Maximum atomic spin moment and formation energy of crystals of space group P6_3/mmc: Calculated Values

Calculated with PBEsol in Quantum ESPRESSO, the maximum atomic spin moment and formation energy of 6 crystals of space group P6_3/mmc are collected in the table below. No calculation enters the mean atomic mass, which the formula alone fixes.

```
crystal  mean atomic mass (u)  max. spin moment of an atom (μB)  formation energy (eV/atom)
CsCuCl3                    61                              0.54                     -1.1736
Zr2VN                      62                              1.12                     -0.7396
LiVF3                      23                              2.19                     -2.5138
MnNiSi                     47                              2.29                     -0.4929
FeWN2                      67                              2.42                     -0.3957
MnInO3                     44                              3.01                     -1.6836
```

Of all entries, FeWN2 reaches the highest formation energy (-0.3957 eV/atom) and LiVF3 the lowest (-2.5138 eV/atom). Crystals with a higher mean atomic mass mostly have a higher formation energy as well. CsCuCl3 and MnNiSi run against this tendency: CsCuCl3 has the higher mean atomic mass (61 u against 47 u), yet its formation energy is lower, -1.1736 eV/atom against -0.4929 eV/atom.